Table of maximum gap near the Fermi level and substitution energy for tellurium-doped crystals

For 7 tellurium-doped crystals, we calculated the maximum gap near the Fermi level and substitution energy with PBEsol, running VASP. Here is what came out.

```
crystal      crystal structure                      defect  max. gap near the Fermi level (eV)  substitution energy (eV)
Cd4Se3S                   P3m1  Te-doped, cell of 32 atoms                               0.460                       0.5
CuI                zinc blende  Te-doped, cell of 32 atoms                               1.171                       0.7
ZnCdSe2                   P3m1  Te-doped, cell of 32 atoms                               0.414                       0.7
CdS                   wurtzite  Te-doped, cell of 48 atoms                               1.020                       0.7
AlInAs2                  P-4m2  Te-doped, cell of 32 atoms                               0.552                       0.9
K4Na4AsPCl2                 Pm  Te-doped, cell of 24 atoms                               0.294                       1.0
RbYSO                     Pmm2  Te-doped, cell of 32 atoms                               1.074                       1.3
```

Of the crystals in the table, Te-doped RbYSO has the highest substitution energy, at 1.3 eV, and Te-doped Cd4Se3S the lowest, at 0.5 eV. We see no clear relation between the maximum gap near the Fermi level and the substitution energy in this table. If we take only the 3 crystals that contain cadmium, their mean substitution energy is 0.6 eV, while the rest of the table averages 1.0 eV. We treat the defects as neutral, with energies given for exchange of atoms with the pure elements.